The table covers 8 point defects in crystals that contain germanium. Their density of states near the Fermi level, substitution energy and distance to the site's neighbours were obtained from calculations with r2SCAN in VASP.

| crystal | crystal structure | defect | DOS within 0.4 eV of the Fermi level (states/eV per atom) | substitution energy (eV) | mean distance to neighbours (Å) |
|---|---|---|---|---|---|
| Si4GeC3 | Pmm2 | N-doped, cell of 32 atoms | 0.1 | -1.22 | 2.026 |
| Si2GeC | P3m1 | B-doped, cell of 32 atoms | 0.1 | -1.05 | 2.055 |
| Si3Ge3SnC | Pmm2 | Bi-doped, cell of 32 atoms | 0.1 | 0.75 | 2.654 |
| WMoSi3Ge | P4mm | Re-doped, cell of 24 atoms | 0.1 | 0.56 | 2.627 |
| GeSb2Te4 | R-3m | In-doped, cell of 28 atoms | 0.4 | -0.95 | 3.017 |
| Ni4Pd3SiGe4 | I4mm | In-doped, cell of 24 atoms | 0.4 | 1.29 | 2.722 |
| CaHgGeSb2 | P-6m2 | Na-doped, cell of 30 atoms | 0.5 | 1.08 | 3.634 |
| Mo3Ge | Pm-3n | Sb-doped, cell of 32 atoms | 0.5 | 1.13 | 2.825 |

The largest distance to the site's neighbours belongs to Na-doped CaHgGeSb2 and the smallest distance to the site's neighbours to N-doped Si4GeC3. A higher density of states near the Fermi level mostly goes with a larger distance to the site's neighbours. Compare Sb-doped Mo3Ge and In-doped GeSb2Te4: density of states near the Fermi level 0.5 states/eV per atom and 0.4 states/eV per atom, distance to the site's neighbours 2.825 Å and 3.017 Å. Despite the higher density of states near the Fermi level, Sb-doped Mo3Ge has the smaller distance to the site's neighbours. The mean distance to the site's neighbours is 2.417 Å for the 5 crystals that contain silicon and 3.159 Å for all others.

Charge state: neutral. Reservoir for exchanged atoms: the pure elements.